This table collects the density of states near the Fermi level and outward shift of the neighbours of 11 point defects in crystals that contain aluminium. The values come from PBE calculations carried out in VASP 6.6.1.

\begin{tabular}{lrrrr}
\hline
crystal & crystal structure & defect & DOS within 0.4 eV of the Fermi level (states/eV per atom) & mean outward shift of neighbours (Å) \\
\hline
AlInSbP & R3m & Sb vacancy, cell of 27 atoms & 0.34 & -0.2 \\
Hf4AlN3 & P6\_3/mmc & N vacancy (site 2 of 2), cell of 47 atoms & 0.28 & 0.0 \\
Al4CuPt & I422 & Al-on-Cu antisite, cell of 24 atoms & 0.37 & 0.1 \\
AlCu & R-3m & Cu-on-Al antisite, cell of 32 atoms & 0.35 & 0.0 \\
Li2LaAl & Heusler & La-on-Al antisite, cell of 32 atoms & 0.51 & 0.2 \\
AlNiCu & Imm2 & Al-on-Cu antisite, cell of 27 atoms & 0.43 & 0.0 \\
Al4CoNiRu2 & R-3m & Al-on-Co antisite, cell of 32 atoms & 0.33 & 0.1 \\
AlGaIn2Sb4 & P3m1 & In vacancy (site 2 of 2), cell of 31 atoms & 0.28 & -0.4 \\
Al5CuWMo & P4/mmm & Cu-on-Mo antisite, cell of 32 atoms & 0.27 & 0.0 \\
TiAl2 & Cmmm & Ti-on-Al antisite (site 1 of 3), cell of 36 atoms & 0.59 & 0.0 \\
Al2Ga2AsN3 & P3m1 & Ga-on-Al antisite (4-fold site), cell of 32 atoms & 0.17 & 0.1 \\
\hline
\end{tabular}

Of all entries, the Ti-on-Al antisite in TiAl2 has the highest density of states near the Fermi level, at 0.59 states/eV per atom. The Ga-on-Al antisite in Al2Ga2AsN3 has the lowest, at 0.17 states/eV per atom. No clear relation between density of states near the Fermi level and outward shift of the neighbours is apparent in this table.